Using GPAW with HSE06@PBE, the electron affinity and ionisation energy were calculated for 19 sheets that contain selenium, and the table below gives the values. Structural relaxation had already been done with PBE+D3(BJ), and the calculations use those structures.

| crystal | form | electron affinity (eV) | ionisation energy (eV) |
|---|---|---|---|
| Bi4Te4SeS | 2 layers | 4.401 | 5.220 |
| ZrHf2Se6 | single layer | 4.638 | 5.925 |
| Bi2Sb2Te3Se3 | 2 layers | 4.489 | 5.092 |
| Bi2TeSe2 | turned 180°, Se over Te | 4.521 | 5.736 |
| Sb2TeSeS | 3 layers | 4.553 | 5.473 |
| Bi2Te2Se | single layer | 4.274 | 5.655 |
| Re3Te2Se2Br | 2 layers | 4.762 | 6.056 |
| ReSeS | single layer | 3.705 | 5.612 |
| BiSbTeSe2 | single layer | 4.430 | 5.814 |
| GeSn2Se6 | 2 layers | 5.315 | 6.223 |
| SnSe2 | parallel, Se over a deeper Se | 5.123 | 6.368 |
| MoSe2 | 4 layers | 3.760 | 5.057 |
| InBiSe3 | 2 layers | 5.008 | 5.907 |
| ZrHf2SeS5 | 2 layers | 4.834 | 6.554 |
| ZnCd3Se4 | 3 layers | 4.415 | 6.321 |
| WTeSe | single layer | 3.095 | 4.919 |
| Ga2TeSe | 2 layers | 3.656 | 5.290 |
| Zr3HfSe8 | 2 layers | 4.811 | 5.915 |
| Sb2Se3 | 2 layers | 4.043 | 5.233 |

The ionisation energy spans from 4.919 eV for WTeSe up to 6.554 eV for ZrHf2SeS5. In most cases, a crystal with a higher ionisation energy also has a larger electron affinity. An exception to the tendency is found in ReSeS and Bi2Sb2Te3Se3, where the ionisation energy is higher for ReSeS (5.612 eV versus 5.092 eV) while the electron affinity of ReSeS is smaller (3.705 eV versus 4.489 eV). A mean ionisation energy of 6.131 eV is found for the 3 crystals that contain zirconium, compared with 5.623 eV for the others.